Calculated maximum gap near the Fermi level, change in volume per atom and distance to the site's neighbours of silicon-doped crystals that contain arsenic

We calculated the maximum gap near the Fermi level, change in volume per atom and distance to the site's neighbours for 13 silicon-doped crystals that contain arsenic using PBEsol in the unnamed code, and the results are gathered in the table.

| crystal | crystal structure | defect | max. gap near the Fermi level (eV) | change in volume (%) | mean distance to neighbours (Å) |
|---|---|---|---|---|---|
| Ga4As3P | Amm2 | Si-doped, −1.5% biaxial strain in the (001) plane, cell of 32 atoms | 0.60 | 0.13 | 2.374 |
| Al4In3As7 | R3m | Si-doped, cell of 42 atoms | 0.59 | 0.03 | 2.449 |
| Al2InAsP2 | P3m1 | Si-doped, cell of 54 atoms | 1.14 | −0.04 | 2.454 |
| GaAs | Cmc2_1 | Si-doped, +1% biaxial strain in the (10-10) plane, cell of 32 atoms | 0.21 | −0.08 | 2.405 |
| AlGa4InAs6 | Cm | Si-doped, cell of 36 atoms | 0.41 | −0.13 | 2.425 |
| Ga2AsP | P-4m2 | Si-doped, cell of 32 atoms | 0.98 | −0.26 | 2.368 |
| Ga5As4P | Imm2 | Si-doped, cell of 30 atoms | 0.62 | −0.31 | 2.378 |
| BeCdGe2As4 | I-4 | Si-doped, cell of 40 atoms | 0.40 | −0.46 | 2.392 |
| Ga3AsP2 | Cmc2_1 | Si-doped, cell of 24 atoms | 0.70 | −0.47 | 2.315 |
| Al7GaAs8 | P-4m2 | Si-doped, cell of 32 atoms | 1.26 | −0.62 | 2.394 |
| Al2Ga2As3P | P-4m2 | Si-doped, +0.5% biaxial strain in the (001) plane, cell of 32 atoms | 1.07 | −0.64 | 2.389 |
| Ga4In2As3P3 | P1 | Si-doped, cell of 36 atoms | 0.41 | −0.83 | 2.363 |
| Al3InSb2As2 | C2 | Si-doped, cell of 32 atoms | 1.05 | −1.44 | 2.485 |

The largest distance to the site's neighbours in the table belongs to Si-doped Al3InSb2As2, at 2.485 Å. At the other end, Si-doped Ga3AsP2 has the smallest distance to the site's neighbours, at 2.315 Å. Within this table, the distance to the site's neighbours and the change in volume per atom look unrelated. Among these crystals, 9 contain gallium. Their mean distance to the site's neighbours is 2.379 Å, while the rest have a mean distance to the site's neighbours of 2.445 Å.